The table below lists the minimum direct gap and density of 10 crystals of three elements, calculated with r2SCAN in VASP.

| crystal | minimum direct gap (eV) | density (g/cm³) |
|---|---|---|
| Th2ZrO6 (P-3m1) | 4.35 | 8.9 |
| NbBiO4 (P-4m2) | 0.93 | 8.1 |
| LuCuO2 (R-3m) | 3.02 | 7.7 |
| Ga2PbTe4 (Cccm) | 1.11 | 6.2 |
| AlIn5Sb6 (P3m1) | 0.26 | 5.4 |
| B2SbP (P3m1) | 1.36 | 4.9 |
| Cs2PtCl6 (Fm-3m) | 2.27 | 4.1 |
| ZnSiP2 (P-4m2) | 1.01 | 3.4 |
| Li2TiN2 (P-3m1) | 1.80 | 3.4 |
| Si3GeO8 (P-4) | 5.92 | 2.6 |

Th2ZrO6 has the highest density in the set, at 8.9 g/cm³, while the lowest density belongs to Si3GeO8, at 2.6 g/cm³. The minimum direct gap and the density appear to vary independently here. Mean density: 6.8 g/cm³ for the 4 crystals that contain oxygen, 4.6 g/cm³ for all others.